**Crystals of space group C2/m and their calculated density and shear modulus**

In this exercise we examine 7 crystals of space group C2/m. The table reports their density and shear modulus, each calculated with PBE+D3(BJ) as implemented in GPAW 26.7.0.

```
crystal	density (g/cm³)	shear modulus (GPa)
MgCdCl4	3.286	12
LiBiCl4	3.902	9
BiBr3	5.229	5
InS	5.332	20
CaCdBr4	4.288	9
GeSeS	4.888	22
CaCdI4	4.872	8
```

The highest density in the table belongs to InS (5.332 g/cm³), the lowest to MgCdCl4 (3.286 g/cm³). No clear tendency links the shear modulus with the density in this set of crystals. The 3 crystals that contain cadmium have a mean density of 4.149 g/cm³, the others one of 4.838 g/cm³.